Results for crystals of space group R3m: volume per atom and density

The table below lists the volume per atom and density of 9 crystals of space group R3m, all of which were calculated with PET-OMat-S in UPET 0.3.1.

<table>
<tr><th>crystal</th><th>volume per atom (Å³)</th><th>density (g/cm³)</th></tr>
<tr><td>HfZnSb2</td><td>32.354</td><td>6.3</td></tr>
<tr><td>Ga5In2P7</td><td>22.425</td><td>4.2</td></tr>
<tr><td>Ga4InP5</td><td>21.951</td><td>4.1</td></tr>
<tr><td>Ga4BAs5</td><td>21.782</td><td>5.1</td></tr>
<tr><td>Y2ZnO4</td><td>14.745</td><td>4.9</td></tr>
<tr><td>CoNiPt2Si2</td><td>13.871</td><td>11.3</td></tr>
<tr><td>Ta3NbC3</td><td>12.505</td><td>12.7</td></tr>
<tr><td>FeCoNiPd</td><td>12.355</td><td>9.4</td></tr>
<tr><td>Ta4Nb3C7</td><td>11.315</td><td>11.4</td></tr>
</table>

Among these crystals, HfZnSb2 has the largest volume per atom, at 32.354 Å³, while Ta4Nb3C7 has the smallest, at 11.315 Å³. The table suggests that a larger volume per atom goes, more often than not, with a lower density. The comparison between HfZnSb2 and Ga4InP5 runs the other way. Although the volume per atom of HfZnSb2 is larger, at 32.354 Å³ against 21.951 Å³, its density is higher, at 6.3 g/cm³ against 4.1 g/cm³. The comparison between HfZnSb2 and Ga4InP5 is decided by atomic mass. The atoms of HfZnSb2 occupy more volume, but with a mean mass of 121.8 u against 54.9 u they are heavy enough that HfZnSb2 ends up the denser crystal, since density is the mean atomic mass divided by the volume per atom.